The effective hole mass, effective electron mass and band gap of crystals that contain hafnium

The table below lists the effective hole mass, effective electron mass and band gap of 7 crystals that contain hafnium, all calculated with AM05 in SIESTA 5.4.2. Before these calculations, the structures were relaxed with a different method, r2SCAN.

```
crystal            hole mass (mₑ)  electron mass (mₑ)  band gap (eV)
HfTiO4 (Pmc2_1)              3.71                 1.5          2.725
HfSi2GeO8 (P3m1)             1.91                 0.8          4.559
HfTi2SiC4 (P3m1)             1.28                 0.6          0.669
BaHfAs2O8 (P-3m1)            1.87                 0.5          3.817
BaHfSb2O8 (P-3m1)            2.39                 0.4          2.595
HfZnN2 (I4_1/amd)            0.57                 0.4          1.036
HfSn3O8 (C2/m)               1.59                 0.3          1.793
```

Among all entries, the largest band gap is found for HfSi2GeO8 and the smallest band gap for HfTi2SiC4, with values of 4.559 eV and 0.669 eV respectively. Sorting the crystals by band gap reveals a general tendency for the effective hole mass to be larger where the band gap is larger. A counterexample is provided by HfSi2GeO8, whose band gap of 4.559 eV is larger than the 2.725 eV of HfTiO4, while its effective hole mass of 1.91 mₑ is smaller than that of HfTiO4, which is 3.71 mₑ. Band gaps obtained with AM05 generally fall below the measured values.